For 11 point defects in crystals that contain sulfur, defect formation energy and maximum gap near the Fermi level were calculated with PBE using GPAW 26.7.0. The results are tabulated below.

| crystal | crystal structure | defect | defect formation energy (eV) | max. gap near the Fermi level (eV) |
|---|---|---|---|---|
| MgZn2Cd3S6 | P3m1 | Mg-on-S antisite (site 4 of 6), cell of 36 atoms | 5.7 | 0.5 |
| ZnS | P6_3mc | S interstitial, cell of 37 atoms | 4.0 | 1.6 |
| SiS2 | I-42d | Si interstitial, cell of 31 atoms | 3.1 | 1.4 |
| Zn2TeS | R3m | Zn-on-Te antisite, cell of 28 atoms | 2.7 | 0.6 |
| Cd3SeS2 | P3m1 | Cd interstitial, cell of 25 atoms | 2.2 | 0.3 |
| SnPbTeS | R3m | S vacancy, cell of 27 atoms | 2.0 | 0.3 |
| Ge2Sn2Se3S | R3m | S-on-Sn antisite (next to 3 Se), cell of 32 atoms | 1.8 | 0.3 |
| Zn3CdS4 | P-43m | Cd-on-Zn antisite, cell of 32 atoms | 0.4 | 1.6 |
| Cd6Se5S | P3m1 | S-on-Se antisite (site 4 of 5), cell of 36 atoms | 0.0 | 0.6 |
| Cd2SeS | P-4m2 | S-on-Se antisite, cell of 32 atoms | 0.0 | 0.7 |
| Zn3Se2S | P6_3mc | S-on-Se antisite (site 1 of 2), cell of 36 atoms | -0.2 | 1.3 |

The defect formation energy and the maximum gap near the Fermi level show no clear relation in this table. Of the crystals listed, 5 contain zinc. Their mean maximum gap near the Fermi level is 1.1 eV, compared with 0.6 eV for the others. The defects carry no charge, and atoms added or removed are taken from or given to the pure elements.